Calculations with PBEsol in FLEUR were carried out for 9 crystals of space group Amm2 that contain platinum. The table gives the resulting densities of states near the Fermi level. All calculations were performed on structures that had been relaxed beforehand with r2SCAN. Unlike the other columns, the mean atomic mass is derived from the formula alone and was not calculated.

```
crystal    DOS within 0.2 eV of the Fermi level (states/eV per atom)  mean atomic mass (u)
Al3NiPtMo                                                       0.65                  71.8
La2Cd3Pt3                                                       0.59                 150.0
ZrNbPt2                                                         0.58                 143.6
La2Zn3Pt3                                                       0.57                 132.4
Al3CoNiPt                                                       0.56                  65.6
La2Hg3Pt3                                                       0.52                 183.1
La2In3Pt3                                                       0.50                 150.9
La2Ag3Pt3                                                       0.49                 148.3
Al3NiCuPt                                                       0.32                  66.4
```

The density of states near the Fermi level ranges from 0.32 states/eV per atom for Al3NiCuPt to 0.65 states/eV per atom for Al3NiPtMo. In this table, the mean atomic mass shows no clear dependence on the density of states near the Fermi level. La2Zn3Pt3 and Al3CoNiPt have nearly the same density of states near the Fermi level (0.57 states/eV per atom and 0.56 states/eV per atom), yet their mean atomic masses differ clearly, at 132.4 u and 65.6 u.